**Minimum optical phonon frequency, maximum zone-centre phonon frequency without LO shift, volume per atom and density calculated for crystals that contain bismuth**

The table below lists the minimum optical phonon frequency, maximum zone-centre phonon frequency without LO shift, volume per atom and density of 10 crystals that contain bismuth, all calculated with PBEsol+D3 in SIESTA 5.4.2.

| crystal | min. optical phonon at Γ (cm⁻¹) | max. phonon at Γ, no LO shift (cm⁻¹) | volume per atom (Å³) | density (g/cm³) |
|---|---|---|---|---|
| BiSbS3 (R3m) | 57 | 279.71 | 23.852 | 5.94 |
| AlGa3Bi2P2 (Amm2) | 24 | 402.17 | 25.431 | 5.84 |
| BiSbSe3 (R3m) | 54 | 200.10 | 26.828 | 7.03 |
| Al2BiAs (P3m1) | 40 | 358.24 | 27.067 | 5.18 |
| InBiTeSe2 (R3m) | 55 | 177.03 | 27.333 | 7.40 |
| BiSbTeSe2 (R3m) | 59 | 186.55 | 28.159 | 7.27 |
| CaMg2Bi2 (P-3m1) | 61 | 236.89 | 29.090 | 5.78 |
| GaIn3Bi2As2 (P-4m2) | 23 | 207.80 | 31.294 | 6.51 |
| BiSbTe3 (R3m) | 49 | 161.78 | 32.180 | 7.36 |
| CsNa2Bi (Heusler) | 54 | 151.37 | 32.859 | 4.90 |

A higher maximum zone-centre phonon frequency without LO shift tended to go with a smaller volume per atom in this set. GaIn3Bi2As2 did not follow this tendency. Its maximum zone-centre phonon frequency without LO shift was higher than that of InBiTeSe2 (207.80 cm⁻¹ against 177.03 cm⁻¹), yet its volume per atom was larger, at 31.294 Å³ against 27.333 Å³. We compared the 3 crystals that contain tellurium with the rest: their mean maximum zone-centre phonon frequency without LO shift was 175.12 cm⁻¹, compared with 262.33 cm⁻¹ for the others. It should be kept in mind that calculations of this kind do not establish that every crystal here can be made. Some are known only on paper.